## Results for crystals that contain germanium: formation energy, volume per atom and density of states near the Fermi level

This table holds calculated values of formation energy, volume per atom and density of states near the Fermi level for 16 crystals that contain germanium. The calculations used r2SCAN and were run in the unnamed code.

| crystal | formation energy (eV/atom) | volume per atom (Å³) | DOS within 0.2 eV of the Fermi level (states/eV per atom) |
|---|---|---|---|
| Hg2Ge2Sb3P (C2) | 0.07 | 28.982 | 0.022 |
| GeSnPb3 (Cm) | 0.19 | 36.627 | 0.207 |
| Ta2Si3Ge (P4mm) | −0.30 | 14.891 | 0.257 |
| CoNi2PdSi2Ge2 (Pm) | −0.33 | 13.209 | 0.281 |
| NbWGe4 (P4/mmm) | −0.07 | 15.608 | 0.283 |
| LaIrGe3 (I4mm) | −0.77 | 19.988 | 0.287 |
| HfSiGe (F222) | −0.44 | 16.773 | 0.290 |
| Ti2VSi4Ge2 (C222) | −0.41 | 14.070 | 0.330 |
| TaSi4Ge4C (Imm2) | 0.23 | 19.327 | 0.384 |
| GeC (rock salt) | 1.25 | 10.242 | 0.393 |
| ThRu2Ge2 (I4/mmm) | −0.75 | 18.232 | 0.440 |
| Si3GePb2 (F222) | 0.49 | 21.953 | 0.445 |
| CoAgGe2 (Pmn2_1) | 0.20 | 16.360 | 0.458 |
| LiIn2Ge (Heusler) | 0.01 | 21.941 | 0.514 |
| Cr3Ge (P6_3/mmc) | 0.25 | 12.051 | 0.733 |
| TiVGe (P-62m) | −0.40 | 15.127 | 0.740 |

Across the table, the density of states near the Fermi level and the volume per atom vary without a clear connection. The volume per atom is largest for GeSnPb3 at 36.627 Å³ and smallest for GeC at 10.242 Å³.